Selenium-doped crystals: distance to the site's neighbours and substitution energy

Below are 14 selenium-doped crystals with their distance to the site's neighbours and substitution energy. All values were calculated with r2SCAN+rVV10 using the unnamed code.

```
crystal    crystal structure                                                               defect  mean distance to neighbours (Å)  substitution energy (eV)
SrTiO3                I4/mcm                                           Se-doped, cell of 40 atoms                             2.00                       9.6
SiC                   P6_3mc                                           Se-doped, cell of 48 atoms                             2.06                       6.4
CuPN2                  I-42d                                           Se-doped, cell of 40 atoms                             2.20                       4.3
CdSiP2                 I-42d                                           Se-doped, cell of 32 atoms                             2.50                       3.2
MoTe2                      –                                    Se-doped, sheet, cell of 36 atoms                             2.54                      −0.6
SnS2               CdI2 type                                           Se-doped, cell of 27 atoms                             2.55                       2.6
ZnS                      R3m                                           Se-doped, cell of 30 atoms                             2.63                       4.0
LiCl                    Immm  Se-doped, +1.5% biaxial strain in the (110) plane, cell of 54 atoms                             2.64                       3.7
Cu2ZnSnS4              I-42m                                           Se-doped, cell of 32 atoms                             2.67                       3.7
Y3BiO3                  C2/m                                           Se-doped, cell of 28 atoms                             2.74                       3.6
HgTe             zinc blende                                           Se-doped, cell of 32 atoms                             2.95                       1.4
Ge2Sb2Te5              P-3m1                                           Se-doped, cell of 36 atoms                             3.08                      −0.2
BaLiP                  P-62m                                           Se-doped, cell of 27 atoms                             3.12                      −0.4
Ge3Bi2Te6                R3m                                           Se-doped, cell of 33 atoms                             3.14                      −0.3
```

The largest distance to the site's neighbours in the table belongs to Se-doped Ge3Bi2Te6 (3.14 Å), the smallest to Se-doped SrTiO3 (2.00 Å). Where the distance to the site's neighbours is larger, the substitution energy is mostly lower. An exception: Se-doped Y3BiO3, with distance to the site's neighbours 2.74 Å, has a substitution energy of 3.6 eV, while Se-doped MoTe2, with distance to the site's neighbours 2.54 Å, has −0.6 eV. So Se-doped Y3BiO3 has the larger distance to the site's neighbours, but its substitution energy is higher. For the 4 crystals that contain tellurium, the mean distance to the site's neighbours is 2.93 Å, against 2.51 Å for the others. The energies are for neutral defects, with the pure elements as the source and sink of atoms.